**A table of crystals of space group Pmm2 that contain antimony and their mean nearest-neighbour distance and formation energy**

The table below lists the mean nearest-neighbour distance and formation energy of 12 crystals of space group Pmm2 that contain antimony. All values were calculated with MACE-MPA-0 in MACE.

| crystal | mean nearest-neighbour distance (Å) | formation energy (eV/atom) |
|---|---|---|
| Ba10Al10InSb | 3.1831 | -0.3538 |
| Ag3Sb | 2.9775 | 0.0641 |
| In2Ag4SnSb | 2.9456 | 0.0377 |
| In4BiSb3 | 2.8716 | -0.0808 |
| In3Ag3Sb2 | 2.8385 | 0.0408 |
| In3Au3Sb2 | 2.7877 | -0.0707 |
| In4Sb3P | 2.7232 | -0.1280 |
| Al3InSb4 | 2.7025 | -0.1499 |
| AlGa2InSb4 | 2.7016 | -0.1481 |
| In3Cu3Sb2 | 2.6814 | 0.0881 |
| Ni6Ag2BiSb | 2.5050 | 0.2112 |
| Ga4SbAs2P | 2.4560 | -0.3035 |

The mean nearest-neighbour distance runs from 2.4560 Å for Ga4SbAs2P up to 3.1831 Å for Ba10Al10InSb. The formation energy does not follow the mean nearest-neighbour distance in any clear way for these crystals. For In3Cu3Sb2 2.6814 Å, In3Ag3Sb2 2.8385 Å, In3Au3Sb2 2.7877 Å, where one element moves down its group and the rest stays the same, the mean nearest-neighbour distance does not follow a single direction.